Crystals of space group P3m1: minimum direct gap, maximum zone-centre phonon frequency without LO shift and elastic constant C12

Using VASP with r2SCAN, we calculated the minimum direct gap, maximum zone-centre phonon frequency without LO shift and elastic constant C12 of 14 crystals of space group P3m1. Here are the numbers. The mean atomic mass needs no calculation of this kind, since the formula fixes it.

| crystal | minimum direct gap (eV) | max. phonon at Γ, no LO shift (cm⁻¹) | mean atomic mass (u) | C12 (GPa) |
|---|---|---|---|---|
| B2PN | 1.2 | 970.01 | 16.7 | 102.1 |
| AlIn2Sb3 | 0.5 | 313.84 | 103.7 | 30.9 |
| GeC | 3.5 | 784.32 | 42.3 | 88.7 |
| Cd4TeSe3 | 0.6 | 194.49 | 101.8 | 40.8 |
| AlIn2As3 | 0.7 | 357.73 | 80.2 | 40.6 |
| Cd2HgSeS2 | 0.4 | 282.28 | 94.8 | 45.9 |
| Al3As2P | 2.7 | 435.20 | 43.6 | 49.8 |
| Mg2HgSeS2 | 1.1 | 341.92 | 65.4 | 43.2 |
| MgBeCd2Te4 | 1.7 | 454.10 | 96.1 | 32.0 |
| SrAlGeH | 1.6 | 1307.14 | 47.1 | 36.5 |
| Ga2InAs3 | 0.3 | 259.45 | 79.8 | 39.7 |
| MgBeHg2Te4 | 0.6 | 450.71 | 118.1 | 32.9 |
| Al4SbAs2P | 0.9 | 437.35 | 51.3 | 48.1 |
| Cd4TeS3 | 0.3 | 290.96 | 84.2 | 45.6 |

On the whole, the elastic constant C12 goes down as the mean atomic mass goes up: where the mean atomic mass is higher, the elastic constant C12 is mostly lower. One exception is Cd2HgSeS2 compared with SrAlGeH: Cd2HgSeS2 has the higher mean atomic mass of the two (94.8 u against 47.1 u), yet its elastic constant C12 is higher (45.9 GPa against 36.5 GPa). The 3 crystals that contain phosphorus have a mean elastic constant C12 of 66.7 GPa, compared with 43.3 GPa for the others.